Ionisation energy, band gap and electron affinity of films with (100) faces from calculation

The table below gives the ionisation energy, band gap and electron affinity for 8 films with (100) faces. All values were obtained from rev-vdW-DF2 calculations carried out in CP2K. The structures entering the calculations were taken from an earlier relaxation with r2SCAN.

| crystal | crystal structure | film | ionisation energy (eV) | band gap (eV) | electron affinity (eV) |
|---|---|---|---|---|---|
| AlInTl2Se4(100) | I-42m | 8.0 Å | 5.99 | 0.995 | 4.992 |
| Ag2HgSiTe4(100) | I-42m | 12.6 Å | 5.37 | 0.870 | 4.502 |
| Al4GaSb5(100) | Imm2 | 8.7 Å | 4.91 | 0.781 | 4.130 |
| In3As2P(100) | I-4m2 | 8.5 Å | 4.99 | 0.865 | 4.123 |
| Sn4PbTe4Se(100) | I4/mmm | 8.8 Å | 4.57 | 0.475 | 4.098 |
| SrAgSF(100) | P4/nmm | 4.0 Å | 4.84 | 1.153 | 3.691 |
| ZrSe2(100) | Pca2_1 | 6.7 Å | 4.51 | 0.849 | 3.665 |
| BaMgSi(100) | P4/nmm | 4.6 Å | 2.26 | 0.254 | 2.001 |

Values of the band gap span the interval between 0.254 eV, found for BaMgSi(100), and 1.153 eV, found for SrAgSF(100). A larger band gap is, for most of the crystals, accompanied by a higher ionisation energy. For SrAgSF(100) and Ag2HgSiTe4(100) the trend is reversed: SrAgSF(100) has the larger band gap of the two (1.153 eV against 0.870 eV), while its ionisation energy is lower (4.84 eV against 5.37 eV).